Calculated densities of states near the Fermi level for a set of crystals that contain zinc

Calculations with WC in FLEUR provided the densities of states near the Fermi level of the 10 crystals that contain zinc collected in the following table. The atomic positions and cell shapes were taken from earlier relaxations carried out with PBE. The mean atomic mass given in the table is not a result of the calculations. It follows directly from the chemical formula.

| crystal | structure | DOS within 0.2 eV of the Fermi level (states/eV per atom) | mean atomic mass (u) |
|---|---|---|---|
| Zn3SnS4 | P4/mmm | 0.17 | 55.4 |
| SrZnSi3 | I4mm | 0.32 | 47.5 |
| Mg6Zn2CN | P4/mmm | 0.33 | 30.3 |
| TaZnO3 | cubic perovskite | 0.34 | 58.9 |
| ZnAl2 | P-3m1 | 0.35 | 39.8 |
| ZnCuSi | P-62m | 0.40 | 52.3 |
| Zn4Ni5Sn | P4/mmm | 0.53 | 67.4 |
| ZnAlPt6 | P4/mmm | 0.74 | 157.9 |
| LiY3Zn2Pd2 | R-3m | 1.05 | 77.2 |
| ZrZn2 | cubic Laves | 1.28 | 74.0 |

- As a rule, though with some deviations, the crystals whose mean atomic mass is higher are also those whose density of states near the Fermi level is higher.
- A counterexample is provided by Zn3SnS4 and ZnAl2. With a mean atomic mass of 55.4 u, Zn3SnS4 exceeds the 39.8 u of ZnAl2 in this respect, yet its density of states near the Fermi level is lower: 0.17 states/eV per atom, as opposed to 0.35 states/eV per atom for ZnAl2.
- Among the crystals in the table, ZrZn2 has the highest density of states near the Fermi level, at 1.28 states/eV per atom, and Zn3SnS4 has the lowest density of states near the Fermi level, at 0.17 states/eV per atom.